## Results for crystals that contain aluminium: effective hole mass, band gap and formation energy

The table below lists effective hole mass, band gap and formation energy for 15 crystals that contain aluminium. All values were calculated at the r2SCAN level with VASP 6.6.1.

```
crystal	structure	hole mass (mₑ)	band gap (eV)	formation energy (eV/atom)
Al2In2Sb3As	Pmm2	0.124	0.7	-0.2794
AlGaIn3As4P	Cm	0.127	0.7	-0.4430
AlGaInAs3	Cc	0.157	1.1	-0.4848
AlGaInAs3	Cm	0.160	1.0	-0.4844
Al2InSbAs2	Imm2	0.178	0.9	-0.4149
Al3GaSb3P	R3m	0.213	0.7	-0.3049
Al2Ga5InSb2P6	Fmm2	0.218	1.0	-0.4339
AlGaAg2Te4	Pc	0.235	1.0	-0.3899
Al3Ga2AsP4	Imm2	0.290	1.8	-0.6279
Al3As2P	P3m1	0.300	1.7	-0.6633
Al3AsP2	P3m1	0.336	1.7	-0.7018
YSc2AlN4	Cm	0.506	0.8	-1.8303
ScAlIn2N4	R-3m	0.593	2.2	-0.7845
ScAlB2N4	P3m1	0.812	2.3	-0.9627
ScAl2GaIn2N6	Cm	2.041	2.0	-0.9635
```

The largest effective hole mass in the table belongs to ScAl2GaIn2N6 (2.041 mₑ), the smallest to Al2In2Sb3As (0.124 mₑ). The formation energy and the effective hole mass broadly move in opposite directions: a higher formation energy usually comes with a smaller effective hole mass. The tendency does not hold for AlGaAg2Te4 compared with AlGaInAs3 (Cc). With a higher formation energy (-0.3899 eV/atom, against -0.4848 eV/atom for AlGaInAs3 (Cc)), AlGaAg2Te4 has a larger effective hole mass, 0.235 mₑ against 0.157 mₑ. Another case: with formation energy values of -0.3049 eV/atom for Al3GaSb3P and -0.4430 eV/atom for AlGaIn3As4P, Al3GaSb3P has the higher formation energy, while its effective hole mass of 0.213 mₑ is larger than the value of 0.127 mₑ found for AlGaIn3As4P. With almost equal formation energies, -0.9627 eV/atom for ScAlB2N4 and -0.9635 eV/atom for ScAl2GaIn2N6, the two crystals differ clearly in effective hole mass, at 0.812 mₑ and 2.041 mₑ. A mean effective hole mass of 0.988 mₑ is found for the 4 crystals that contain scandium, and one of 0.213 mₑ for the rest.